Each row is one of 8 crystals of space group P4/mmm. The columns give the maximum zone-centre phonon frequency without LO shift and mean nearest-neighbour distance. These are calculated values, obtained with EAM in LAMMPS.

| crystal | max. phonon at Γ, no LO shift (cm⁻¹) | mean nearest-neighbour distance (Å) |
|---|---|---|
| Fe8Co7Pd | 287 | 2.46 |
| CoCuAg2 | 225 | 2.72 |
| FeCoPt2 | 240 | 2.62 |
| Fe8Co7Pt | 289 | 2.45 |
| Ta2Al5Ag | 284 | 2.76 |
| NiAg | 223 | 2.73 |
| Fe5Co4Ni | 286 | 2.46 |
| Fe8Co7Ni | 287 | 2.45 |

Crystals with a larger mean nearest-neighbour distance mostly have a lower maximum zone-centre phonon frequency without LO shift. There are exceptions. One exception is Ta2Al5Ag. It has a larger mean nearest-neighbour distance than CoCuAg2 (2.76 Å against 2.72 Å), but its maximum zone-centre phonon frequency without LO shift is higher (284 cm⁻¹ against 225 cm⁻¹). Mean maximum zone-centre phonon frequency without LO shift: 278 cm⁻¹ for the 5 crystals that contain iron, 244 cm⁻¹ for the others.